# Tellurium vacancies: gap between filled and empty levels and defect formation energy

Calculations with rev-vdW-DF2, performed in Quantum ESPRESSO, yield the gap between filled and empty levels and defect formation energy of the 6 tellurium vacancies listed below.

```
crystal      crystal structure                                       defect  gap between filled and empty levels (eV)  defect formation energy (eV)
W2TeSe3                   C2/m                 Te vacancy, cell of 23 atoms                                      0.46                         2.387
Sc2Ge2Te5                P-3m1  Te vacancy (next to 6 Ge), cell of 35 atoms                                      0.30                         2.414
WMo3Te8                   Imm2   Te vacancy (site 3 of 4), cell of 23 atoms                                      0.15                         2.823
W2Mo2Te5Se3               P3m1   Te vacancy (site 1 of 5), cell of 35 atoms                                      0.05                         2.527
Mo4Te7Se                    Pm   Te vacancy (site 6 of 7), cell of 23 atoms                                      0.04                         2.849
Mo4Te5S3                    Pm   Te vacancy (site 1 of 5), cell of 23 atoms                                      0.00                         2.576
```

With respect to the gap between filled and empty levels, the extremes are the Te vacancy in W2TeSe3 at 0.46 eV and the Te vacancy in Mo4Te5S3 at 0.00 eV. Crystals with a larger gap between filled and empty levels tend to have a lower defect formation energy. A counterexample is provided by the Te vacancy in WMo3Te8 and the Te vacancy in W2Mo2Te5Se3. The gap between filled and empty levels is 0.15 eV for the Te vacancy in WMo3Te8 and 0.05 eV for the Te vacancy in W2Mo2Te5Se3, so that of the Te vacancy in WMo3Te8 is larger. The defect formation energy is 2.823 eV for the Te vacancy in WMo3Te8 and 2.527 eV for the Te vacancy in W2Mo2Te5Se3, so that of the Te vacancy in WMo3Te8 is higher. Only neutral defects are treated, and the pure elements serve as the source and sink of the exchanged atoms.